### Calculated band gap and electron affinity of films that contain antimony

I calculated the band gap and electron affinity of 10 films that contain antimony with HSEsol, running VASP 6.6.1, and set out the values in the table below. Before these calculations, I relaxed the structures with a different method, PBE.

```
crystal	crystal structure	film	band gap (eV)	electron affinity (eV)
InSb(11-20)	wurtzite	7.0 Å	1.23	4.1
GeSnSb2Te5(010)	Cm	12.4 Å	0.79	4.1
B2SbAs(11-20)	P3m1	7.1 Å	1.42	4.0
BiSb3Te3Se3(010)	Cm	8.3 Å	1.42	4.0
Lu2Sc2BiSb2P(11-20)	–	9 Å, P at the surface	0.64	3.8
Sn2Sb2Se5(010)	Cm	11.8 Å	1.52	3.8
Ga2SbAs(11-20)	P3m1	8.4 Å	1.63	3.7
AlInSbP(11-20)	P3m1	4.3 Å	2.38	3.5
Al5SbAs3P(010)	Imm2	4.1 Å	2.08	3.5
Li3Sb(110)	Fm-3m	9.3 Å	1.48	2.7
```

The band gap ranges from 0.64 eV for Lu2Sc2BiSb2P(11-20) to 2.38 eV for AlInSbP(11-20). There is a tendency, though not a strict one, for the band gap to decrease as the electron affinity increases. I note an exception in InSb(11-20) and Lu2Sc2BiSb2P(11-20). Although InSb(11-20) has a larger electron affinity (4.1 eV) than Lu2Sc2BiSb2P(11-20) (3.8 eV), its band gap of 1.23 eV is larger than the 0.64 eV found for Lu2Sc2BiSb2P(11-20).